# Crystals that contain aluminium, volume per atom and density

Calculated values of the volume per atom and density follow for 11 crystals that contain aluminium. The method is GFN1-xTB, and the program is tblite 0.8.0. The column of mean atomic mass is derived from the formula and is not a result of the calculations.

| crystal | mean atomic mass (u) | volume per atom (Å³) | density (g/cm³) |
|---|---|---|---|
| Al4GaP5 (I-4m2) | 33.3 | 21.637 | 2.55 |
| Al3GaP4 (Cm) | 34.3 | 21.674 | 2.63 |
| AlGa3P4 (Cm) | 45.0 | 22.206 | 3.37 |
| AlGaAsP (P3m1) | 50.7 | 22.427 | 3.75 |
| AlInAsP3 (P3m1) | 51.6 | 22.248 | 3.85 |
| AlGa2In3P6 (C222) | 58.1 | 23.905 | 4.03 |
| AlGa3As2P2 (Cm) | 56.0 | 22.711 | 4.09 |
| AlGaIn2AsP3 (R3m) | 61.8 | 23.890 | 4.29 |
| Al2Ga3InAs4P2 (Cm) | 61.6 | 23.036 | 4.44 |
| AlGa3SbAs3 (Pm) | 72.8 | 24.523 | 4.93 |
| AlGaIn2As4 (Pmm2) | 78.3 | 24.510 | 5.30 |

In the table, AlGa3SbAs3 has the largest volume per atom, at 24.523 Å³, and Al4GaP5 has the smallest volume per atom, at 21.637 Å³. A larger volume per atom generally goes with a higher mean atomic mass. AlGaAsP and AlInAsP3 run against this tendency. AlGaAsP has the larger volume per atom, 22.427 Å³ against 22.248 Å³, but its mean atomic mass, 50.7 u, is lower than the 51.6 u of AlInAsP3. Of the crystals in the table, 5 contain indium. Their mean volume per atom is 23.518 Å³, against 22.530 Å³ for the remaining ones.